**A table of minimum direct gaps for crystals that contain zirconium**

We calculated the minimum direct gaps of 9 crystals that contain zirconium with G0W0@PBE, using ABINIT, and collected the results in the table. The crystal structures were relaxed beforehand with another method, PBEsol. You can get the mean atomic mass from the formula alone, without any calculation of the crystal.

\begin{tabular}{lrr}
\hline
crystal & mean atomic mass (u) & minimum direct gap (eV) \\
\hline
ZrHfSe4 (P-4m2) & 97.60 & 0.787 \\
ZrSe2 (P4\_2/nmc) & 83.06 & 0.962 \\
ZrSO (P4/nmm) & 46.43 & 1.699 \\
ZrGeO4 (P-4m2) & 37.98 & 2.044 \\
ZrCoAs (half-Heusler) & 75.03 & 2.166 \\
ZrTiO4 (P-4m2) & 33.85 & 3.931 \\
ZrHfO4 (P4/mmm) & 55.62 & 4.882 \\
ZrO2 (fluorite) & 41.07 & 5.269 \\
ZrSiO4 (F-43m) & 30.55 & 6.900 \\
\hline
\end{tabular}

The largest minimum direct gap in the table belongs to ZrSiO4 (6.900 eV), the smallest to ZrHfSe4 (0.787 eV). There is a clear tendency in the table. Crystals whose minimum direct gap is larger usually have a mean atomic mass that is lower. Not every pair follows this. For ZrHfO4 and ZrGeO4 the minimum direct gap is 4.882 eV and 2.044 eV, and the mean atomic mass is 55.62 u and 37.98 u, so ZrHfO4 has the larger minimum direct gap but the higher mean atomic mass. Mean minimum direct gap: 4.121 eV for the 6 crystals that contain oxygen, 1.305 eV for all others.